Ionisation energy, minimum direct gap and electron affinity in films that contain nitrogen

The table lists the calculated ionisation energy, minimum direct gap and electron affinity of 11 films that contain nitrogen, obtained with r2SCAN+rVV10 in VASP. Structures had previously been relaxed with PBEsol.

```
crystal        crystal structure                     film  ionisation energy (eV)  minimum direct gap (eV)  electron affinity (eV)
TaSeN(001)                P2_1/c                    5.6 Å                    5.86                     0.80                    5.34
MgSnN2(11-20)                R3m                    6.8 Å                    5.31                     0.67                    4.64
InN(10-10)              wurtzite                    6.1 Å                    5.31                     0.76                    4.55
GaN(10-10)              wurtzite                    5.5 Å                    5.98                     2.24                    3.75
Sc4InN5(001)                I4/m                    4.5 Å                    4.04                     1.88                    2.17
AlBN2(100)                Pmn2_1                   12.7 Å                    5.17                     3.16                    2.01
LiMgN(101)              P4_2/mmc                   11.5 Å                    3.36                     1.55                    1.81
Sc2Al3N5(001)                  –  10 Å, Sc at the surface                    2.62                     0.82                    1.80
ZrNF(110)           half-Heusler                    9.1 Å                    5.04                     3.48                    1.78
Al3In2N5(001)                  –  10 Å, In at the surface                    1.99                     1.60                    1.56
AlN(001)                       –  10 Å, Al at the surface                    4.99                     3.77                    1.22
```

- A higher ionisation energy tends to go with a larger electron affinity.
- The tendency does not hold for AlN(001) and Sc2Al3N5(001): the ionisation energy of AlN(001) is higher (4.99 eV against 2.62 eV), while its electron affinity is smaller (1.22 eV against 1.80 eV).
- Crystals that contain aluminium, 4 in number, average an electron affinity of 1.65 eV, the others 3.43 eV.